Table of Poisson's ratio, maximum zone-centre phonon frequency without LO shift and volume per atom for crystals of space group P-1

In the table I have put together the Poisson's ratio, maximum zone-centre phonon frequency without LO shift and volume per atom of 13 crystals of space group P-1. I calculated every value myself in MACE at the MACE-MPA-0+D3(BJ) level.

```json
[
  {"crystal": "NbAsO4", "Poisson's ratio": 0.188, "max. phonon at Γ, no LO shift (cm⁻¹)": 846.6, "volume per atom (Å³)": 13.7},
  {"crystal": "Ga2Ge4O11", "Poisson's ratio": 0.223, "max. phonon at Γ, no LO shift (cm⁻¹)": 918.7, "volume per atom (Å³)": 14.8},
  {"crystal": "Sn3Se2S4", "Poisson's ratio": 0.239, "max. phonon at Γ, no LO shift (cm⁻¹)": 301.1, "volume per atom (Å³)": 23.2},
  {"crystal": "Al2Ge4O11", "Poisson's ratio": 0.241, "max. phonon at Γ, no LO shift (cm⁻¹)": 1026.3, "volume per atom (Å³)": 14.0},
  {"crystal": "In8SiGeO16", "Poisson's ratio": 0.249, "max. phonon at Γ, no LO shift (cm⁻¹)": 751.7, "volume per atom (Å³)": 13.4},
  {"crystal": "In2Ge4O11", "Poisson's ratio": 0.266, "max. phonon at Γ, no LO shift (cm⁻¹)": 917.7, "volume per atom (Å³)": 16.5},
  {"crystal": "Sb2Te2Se", "Poisson's ratio": 0.289, "max. phonon at Γ, no LO shift (cm⁻¹)": 184.2, "volume per atom (Å³)": 29.8},
  {"crystal": "Ga8GeSnO16", "Poisson's ratio": 0.299, "max. phonon at Γ, no LO shift (cm⁻¹)": 741.7, "volume per atom (Å³)": 11.5},
  {"crystal": "HgSbS3", "Poisson's ratio": 0.302, "max. phonon at Γ, no LO shift (cm⁻¹)": 377.1, "volume per atom (Å³)": 25.2},
  {"crystal": "Sb4Te3Se3", "Poisson's ratio": 0.305, "max. phonon at Γ, no LO shift (cm⁻¹)": 185.4, "volume per atom (Å³)": 29.3},
  {"crystal": "LiBH8O7", "Poisson's ratio": 0.305, "max. phonon at Γ, no LO shift (cm⁻¹)": 3654.7, "volume per atom (Å³)": 7.9},
  {"crystal": "RbBH8O7", "Poisson's ratio": 0.314, "max. phonon at Γ, no LO shift (cm⁻¹)": 3532.8, "volume per atom (Å³)": 10.2},
  {"crystal": "H5SeC9ClO", "Poisson's ratio": 0.363, "max. phonon at Γ, no LO shift (cm⁻¹)": 3139.2, "volume per atom (Å³)": 12.0}
]
```

I found the largest volume per atom for Sb2Te2Se, at 29.8 Å³, while the smallest belongs to LiBH8O7, at 7.9 Å³. Crystals with a higher maximum zone-centre phonon frequency without LO shift mostly have a smaller volume per atom, though this is a tendency and not a strict rule. For Ga2Ge4O11 and Ga8GeSnO16, the relation is reversed. The maximum zone-centre phonon frequency without LO shift of Ga2Ge4O11 is higher (918.7 cm⁻¹ against 741.7 cm⁻¹), but its volume per atom is larger (14.8 Å³ against 11.5 Å³).

These results do not show that each crystal can be made. Some of them exist only on paper.